The table lists the maximum zone-centre phonon frequency without LO shift and mean nearest-neighbour distance of 6 crystals that contain boron, calculated with PBEsol+D3(BJ) in GPAW. Mean atomic masses are taken from the chemical formulas, not from the calculations.

| crystal | max. phonon at Γ, no LO shift (cm⁻¹) | mean atomic mass (u) | mean nearest-neighbour distance (Å) |
|---|---|---|---|
| GaBSbP (P3m1) | 685 | 58.32 | 2.14 |
| Al2InBP4 (P3m1) | 690 | 37.94 | 2.23 |
| GaBP2 (P3m1) | 720 | 35.62 | 2.07 |
| GaBP2 (R3m) | 735 | 35.62 | 2.06 |
| MgB2 (P6/mmm) | 707 | 15.31 | 1.99 |
| BN (wurtzite) | 1125 | 12.41 | 1.55 |

At 1125 cm⁻¹, the maximum zone-centre phonon frequency without LO shift of BN is the highest in the set. The maximum zone-centre phonon frequency without LO shift of GaBSbP, 685 cm⁻¹, is the lowest. As a rule, the mean atomic mass falls as the maximum zone-centre phonon frequency without LO shift rises, although individual crystals deviate. Compare GaBP2 (R3m) and MgB2: the maximum zone-centre phonon frequency without LO shift is 735 cm⁻¹ for GaBP2 (R3m) and 707 cm⁻¹ for MgB2, so GaBP2 (R3m) has the higher maximum zone-centre phonon frequency without LO shift. Its mean atomic mass is nevertheless higher, at 35.62 u against 15.31 u. Despite a similar maximum zone-centre phonon frequency without LO shift of 720 cm⁻¹ for GaBP2 (P3m1) and 707 cm⁻¹ for MgB2, the two differ in mean atomic mass: 35.62 u against 15.31 u.